Values of density of states near the Fermi level and mean nearest-neighbour distance for 10 crystals of three elements follow. They were calculated with LDA+U in VASP.

\begin{tabular}{lrr}
\hline
crystal & DOS within 0.2 eV of the Fermi level (states/eV per atom) & mean nearest-neighbour distance (Å) \\
\hline
DyPtBi (half-Heusler) & 2.500 & 2.862 \\
LuPtBi (half-Heusler) & 0.060 & 2.828 \\
LiTiTe2 (P-3m1) & 0.280 & 2.816 \\
LiTiSe2 (P-3m1) & 0.544 & 2.593 \\
PbSO (P4/nmm) & 0.690 & 2.482 \\
LiTiS2 (P-3m1) & 0.464 & 2.468 \\
SnSO (P4/nmm) & 0.434 & 2.366 \\
GeSO (P4/nmm) & 0.512 & 2.244 \\
MoSO (P4/nmm) & 0.532 & 2.238 \\
LiTiO2 (P-3m1) & 0.335 & 2.068 \\
\hline
\end{tabular}

The mean nearest-neighbour distance does not follow the density of states near the Fermi level in any clear way here. The mean nearest-neighbour distance is largest for DyPtBi (2.862 Å) and smallest for LiTiO2 (2.068 Å).